### Table of change in volume per atom, distance to the site's neighbours and density of states near the Fermi level for point defects in crystals that contain sulfur

For 12 point defects in crystals that contain sulfur we calculated change in volume per atom, distance to the site's neighbours and density of states near the Fermi level with optB88-vdW, using CP2K, and collected the results in the table.

```
crystal	crystal structure	defect	change in volume (%)	mean distance to neighbours (Å)	DOS within 0.4 eV of the Fermi level (states/eV per atom)
PtSeS	P3m1	25% P	-2.4	2.41	0.244
Pt4Se7S	Pm	7.14% As	-2.0	2.55	0.220
Hf2TeSeS2	Pm	Ta-doped, cell of 24 atoms	-1.5	2.54	0.408
Zr2Hf3Te5S5	P3m1	25% Sc	-0.3	2.50	0.241
NbSn2Se3S3	P3m1	As-doped, cell of 36 atoms	-0.2	2.61	0.272
HfTeS	P3m1	As-doped, cell of 27 atoms	0.4	2.62	0.136
TaMoS4	P-6m2	6.25% As	0.9	2.65	0.365
Ir3S8	R-3	Cl-doped, cell of 33 atoms	0.9	2.52	0.229
TaWS4	P-6m2	Al-doped, cell of 24 atoms	1.3	2.45	0.518
NbW2MoS8	P-6m2	3.12% Sb	1.8	2.97	0.181
ReSnS4	P-6m2	Br-doped, cell of 24 atoms	2.0	2.78	0.491
TaWSeS3	P3m1	16.7% Sb	3.8	3.03	0.309
```

- For the distance to the site's neighbours, the two ends of the table are PtSeS with 25% P at 2.41 Å and TaWSeS3 with 16.7% Sb at 3.03 Å.
- Crystals with a larger change in volume per atom mostly have a larger distance to the site's neighbours as well.
- Al-doped TaWS4 and Pt4Se7S with 7.14% As go against this. The change in volume per atom is 1.3 % for Al-doped TaWS4 and -2.0 % for Pt4Se7S with 7.14% As, while the distance to the site's neighbours is 2.45 Å for Al-doped TaWS4 and 2.55 Å for Pt4Se7S with 7.14% As, so Al-doped TaWS4 has the smaller distance to the site's neighbours despite its larger change in volume per atom.
- Cl-doped Ir3S8 and As-doped NbSn2Se3S3 also go against the tendency. The change in volume per atom of Cl-doped Ir3S8 is larger, at 0.9 % compared with -0.2 % for As-doped NbSn2Se3S3, but its distance to the site's neighbours is smaller, with 2.52 Å against 2.61 Å.
- A mean distance to the site's neighbours of 2.82 Å holds for the 3 crystals that contain tungsten, compared with 2.58 Å for the others.